Using MACE-MPA-0+D3(BJ) in MACE, we computed the outward shift of the neighbours and defect formation energy of 6 oxygen vacancies in crystals that contain oxygen. The table summarizes what came out.

| crystal | crystal structure | defect | mean outward shift of neighbours (Å) | defect formation energy (eV) |
|---|---|---|---|---|
| ScAlO3 | C2/m | O vacancy (4-fold site), cell of 29 atoms | 0.2 | 7.1 |
| BaSrZrTiO6 | F-43m | O vacancy, cell of 29 atoms | 0.1 | 5.6 |
| ZrSO | P4/nmm | O vacancy, cell of 23 atoms | 0.1 | 5.2 |
| ZnSiO3 | Imm2 | O vacancy (site 2 of 4), cell of 29 atoms | 0.0 | 5.0 |
| ZnCdH4O4 | P2/m | O vacancy (3-fold site), cell of 29 atoms | −0.9 | 3.6 |
| LiRuBi2O6 | P2_1/c | O vacancy (4-fold site), cell of 39 atoms | 0.0 | 2.9 |

Of the crystals listed, the O vacancy in ScAlO3 has the largest outward shift of the neighbours (0.2 Å) and the O vacancy in ZnCdH4O4 has the smallest outward shift of the neighbours (−0.9 Å). Sorting by defect formation energy and by outward shift of the neighbours gives broadly similar orders, since crystals with a higher defect formation energy tend to have a larger outward shift of the neighbours. When the O vacancy in ZnCdH4O4 and the O vacancy in LiRuBi2O6 are compared, the tendency is reversed: the O vacancy in ZnCdH4O4 has the higher defect formation energy, 3.6 eV against 2.9 eV, yet its outward shift of the neighbours is smaller, −0.9 Å against 0.0 Å. The pure elements serve as the source and sink for exchanged atoms, and all defects are neutral.